Comparison of crystals of space group P-62m that contain fluorine by density, lattice parameter a and formation energy

The density, lattice parameter a and formation energy of 6 crystals of space group P-62m that contain fluorine follow, all computed in SevenNet with SevenNet-0.

| crystal | density (g/cm³) | a (Å) | formation energy (eV/atom) |
|---|---|---|---|
| Hg2SnF6 | 6.9 | 5.313 | −1.74 |
| ThCs2F6 | 5.6 | 7.299 | −3.56 |
| ThNa2F6 | 5.3 | 6.069 | −3.53 |
| ThRb2F6 | 5.3 | 6.966 | −3.58 |
| ThK2F6 | 4.7 | 6.676 | −3.60 |
| K2LiF6 | 2.5 | 6.479 | −1.74 |

Of all entries, ThCs2F6 has the largest lattice parameter a, 7.299 Å, and Hg2SnF6 the smallest, 5.313 Å. As a rule, where the formation energy is higher, the lattice parameter a is smaller. Not every pair follows the rule. The formation energy of ThCs2F6 is higher than that of ThK2F6, −3.56 eV/atom against −3.60 eV/atom, yet its lattice parameter a, 7.299 Å, is larger than that of ThK2F6, 6.676 Å. Going down the group, each step increases the lattice parameter a: ThNa2F6 6.069 Å, ThK2F6 6.676 Å, ThRb2F6 6.966 Å, ThCs2F6 7.299 Å.